For 18 crystals that contain phosphorus we ran PET-OMAD-S calculations in UPET 0.3.1. The table shows the resulting elastic constant C13 and basal-plane thermal expansion coefficient at 300 K.

```
crystal    structure  C13 (GPa)  basal-plane thermal expansion coefficient at 300 K (×10⁻⁶/K)
In2PN           P3m1         54                                                           0.4
GaIn2P3         P3m1         39                                                           2.6
WP           WC type        217                                                           2.8
AlP         wurtzite         44                                                           3.7
AlGaBP3         P3m1         54                                                           4.0
Al2GaAs2P       P3m1         37                                                           4.5
GaAlP2          P3m1         39                                                           5.3
GaInP2          P3m1         37                                                           5.7
Ga3P2N          P3m1         55                                                           8.7
Ca2PI           R-3m         19                                                          10.2
VP         NiAs type        141                                                          11.1
SrAgP       P6_3/mmc         28                                                          11.4
Sr2PI           R-3m         18                                                          12.5
Mg2PI           R-3m         21                                                          16.3
BaCd2P2        P-3m1         33                                                          16.6
NaSnP         P6_3mc         16                                                          18.0
NaCaP          P-62m         22                                                          24.8
KSnP          P6_3mc         17                                                          28.5
```

Among these crystals, KSnP has the largest basal-plane thermal expansion coefficient at 300 K (28.5 ×10⁻⁶/K) and In2PN the smallest (0.4 ×10⁻⁶/K). On the whole, a larger basal-plane thermal expansion coefficient at 300 K goes with a lower elastic constant C13 in this table. Expect some exceptions.

Not every pair follows this. For VP the basal-plane thermal expansion coefficient at 300 K is 11.1 ×10⁻⁶/K and the elastic constant C13 is 141 GPa. For GaIn2P3 they are 2.6 ×10⁻⁶/K and 39 GPa. So the larger basal-plane thermal expansion coefficient at 300 K here comes with the higher elastic constant C13. Likewise, BaCd2P2 and Ca2PI do not follow the pattern. Although the basal-plane thermal expansion coefficient at 300 K of BaCd2P2 (16.6 ×10⁻⁶/K) is larger than that of Ca2PI (10.2 ×10⁻⁶/K), the elastic constant C13 of BaCd2P2 (33 GPa) is higher than that of Ca2PI (19 GPa). The 3 crystals that contain indium have a mean basal-plane thermal expansion coefficient at 300 K of 2.9 ×10⁻⁶/K. For the others the mean is 11.9 ×10⁻⁶/K. In the series Mg2PI 16.3 ×10⁻⁶/K, Ca2PI 10.2 ×10⁻⁶/K, Sr2PI 12.5 ×10⁻⁶/K, only one element changes, moving down a group, but the basal-plane thermal expansion coefficient at 300 K neither rises nor falls throughout.